## Results for films with (001) faces: density of states near the Fermi level and work function

Using VASP with PBEsol, we calculated the density of states near the Fermi level and work function of 11 films with (001) faces. The table summarizes the values. All calculations used structures that had been relaxed beforehand with PBE.

```
crystal,crystal structure,film,DOS within 0.2 eV of the Fermi level (states/eV per atom),work function (eV)
Al2Cu2Pt(001),C2/m,17.8 Å,0.306,3.86
Ta2MoC3(001),–,"13 Å, Mo at the surface",0.430,4.32
Cr3S4(001),C2/m,16.2 Å,0.448,5.20
NbW2Si6(001),C2/m,9.0 Å,0.525,4.31
Ta2NbGe6(001),C222,20.4 Å,0.578,4.46
BaNi2As2(001),C2/m,11.9 Å,0.684,4.21
CoWP(001),Pnma,13.5 Å,0.685,4.43
MoGe(001),P2_13,10.0 Å,0.700,4.31
MnCrAlSb(001),P2_1,9.9 Å,0.817,4.25
Ti2Ag(001),–,"12 Å, Ag at the surface",1.171,3.81
Rh2Ir(001),–,"12 Å, Ir at the surface",1.384,5.69
```

Of the crystals in the table, Rh2Ir(001) has the highest density of states near the Fermi level, at 1.384 states/eV per atom, and Al2Cu2Pt(001) has the lowest, at 0.306 states/eV per atom. In this table, the work function and the density of states near the Fermi level show no clear relation to each other. Two crystals with nearly equal work function are Al2Cu2Pt(001) (3.86 eV) and Ti2Ag(001) (3.81 eV). Their density of states near the Fermi level still differs clearly: 0.306 states/eV per atom for Al2Cu2Pt(001), 1.171 states/eV per atom for Ti2Ag(001).